Niobium-doped crystals that contain oxygen: computed maximum gap near the Fermi level and substitution energy

Listed below are the maximum gap near the Fermi level and substitution energy of 14 niobium-doped crystals that contain oxygen. The values were calculated with GPAW 26.7.0 at the PBE level.

```
crystal    crystal structure                                                              defect  max. gap near the Fermi level (eV)  substitution energy (eV)
WO3                     Im-3                                          Nb-doped, cell of 32 atoms                                0.51                    -0.082
Ta2O5                   Cmmm                                          Nb-doped, cell of 28 atoms                                2.04                     0.476
WMoO6                   P4mm                                          Nb-doped, cell of 32 atoms                                0.46                    -0.113
TaNO                  P2_1/c                                          Nb-doped, cell of 24 atoms                                1.85                     0.398
WTeO6                    R-3  Nb-doped, +1% biaxial strain in the (0001) plane, cell of 32 atoms                                1.63                    -0.019
TiGe2SnO6                R3m                                          Nb-doped, cell of 40 atoms                                1.34                     1.188
Ba2MgWO6               Fm-3m                                          Nb-doped, cell of 40 atoms                                2.86                     0.438
ZrO2                P4_2/nmc                                          Nb-doped, cell of 24 atoms                                3.31                     3.311
HfTi3O8                 Cmmm                                          Nb-doped, cell of 24 atoms                                2.04                     1.219
BaTiFe2O6                 R3                                          Nb-doped, cell of 40 atoms                                0.84                     0.392
Zr3HfO8                 Amm2                                          Nb-doped, cell of 24 atoms                                3.35                     3.316
ZrHfTi2O8               Imm2                                          Nb-doped, cell of 36 atoms                                2.41                     1.327
CaWO4                 I4_1/a                                          Nb-doped, cell of 24 atoms                                3.78                     0.897
W3MoO12                   P4                                          Nb-doped, cell of 32 atoms                                0.22                     0.052
```

As a general tendency, crystals whose maximum gap near the Fermi level is larger also have a higher substitution energy. One counterexample is found in Nb-doped Ba2MgWO6, whose maximum gap near the Fermi level is larger than that of Nb-doped TiGe2SnO6 (2.86 eV against 1.34 eV) while its substitution energy is lower (0.438 eV against 1.188 eV). The mean maximum gap near the Fermi level is 3.02 eV for the 3 members that contain zirconium and 1.60 eV for the remainder of the set.

The defects considered are neutral, and the pure elements serve as reference for the exchanged atoms in their energies.